## Crystals of space group R32 that contain tin and their calculated density, band gap and lattice parameter a

The density, band gap and lattice parameter a given below for 7 crystals of space group R32 that contain tin come from calculations with PBEsol in Quantum ESPRESSO 7.5. The mean atomic mass needs no calculation, as it follows from the formula alone.

```
crystal,density (g/cm³),mean atomic mass (u),band gap (eV),a (Å)
MgSnO3,5.596,38,2.3,5.26
BaAl2SnO6,6.095,41,0.3,5.35
Y2TiSnO6,5.091,44,0.9,5.79
ZnSnO3,6.757,46,1.1,5.27
Cd5Sn,8.603,113,0.0,5.29
Hf3Mo3Sn2,12.001,133,0.0,7.50
Au5Sn,17.135,184,0.0,5.06
```

Taken as a group, the 4 crystals that contain oxygen average 1.1 eV in band gap, against 0.0 eV for all other entries. As a rule, though not in every case, the crystals with a higher mean atomic mass are those with a smaller band gap. A counterexample is ZnSnO3, whose mean atomic mass (46 u) is higher than that of BaAl2SnO6 (41 u) but whose band gap (1.1 eV) is larger than the value for BaAl2SnO6 (0.3 eV).